The table below lists the longitudinal speed of sound, mean nearest-neighbour distance and minimum optical phonon frequency of 12 crystals of space group P4/mmm. All values were calculated with SevenNet-l3i5 in SevenNet.

| crystal | longitudinal speed of sound (km/s) | mean nearest-neighbour distance (Å) | min. optical phonon at Γ (cm⁻¹) |
|---|---|---|---|
| Ca3ZnO4 | 7.13 | 2.25 | -162.42 |
| Ca2ZnCdSe4 | 4.29 | 2.90 | -124.18 |
| K2TaNbS6 | 5.48 | 2.63 | -94.22 |
| Nb4TlO5F | 5.22 | 2.21 | 30.88 |
| Ba2GaSbO6 | 5.87 | 2.17 | 40.93 |
| Ga2Ir | 4.10 | 2.59 | 48.14 |
| Ce3ZrO8 | 6.53 | 2.32 | 50.12 |
| VCd2Ge | 3.20 | 2.87 | 53.54 |
| HfNbNi2 | 4.48 | 2.68 | 75.46 |
| Ba2ZrRuO6 | 6.38 | 2.22 | 80.24 |
| Fe2Ni5Pt | 5.07 | 2.51 | 88.12 |
| V3Mo | 5.81 | 2.64 | 117.41 |

The highest longitudinal speed of sound in the table belongs to Ca3ZnO4 (7.13 km/s), and the lowest to VCd2Ge (3.20 km/s). In this table, a larger mean nearest-neighbour distance mostly goes along with a lower longitudinal speed of sound. This does not hold for Ca3ZnO4 and Ba2GaSbO6. Although Ca3ZnO4 has the larger mean nearest-neighbour distance of the two (2.25 Å against 2.17 Å), its longitudinal speed of sound is higher, at 7.13 km/s against 5.87 km/s.

The phonon table lists imaginary frequencies as negative numbers. Any negative value therefore indicates that the structure, as it stands, is not stable.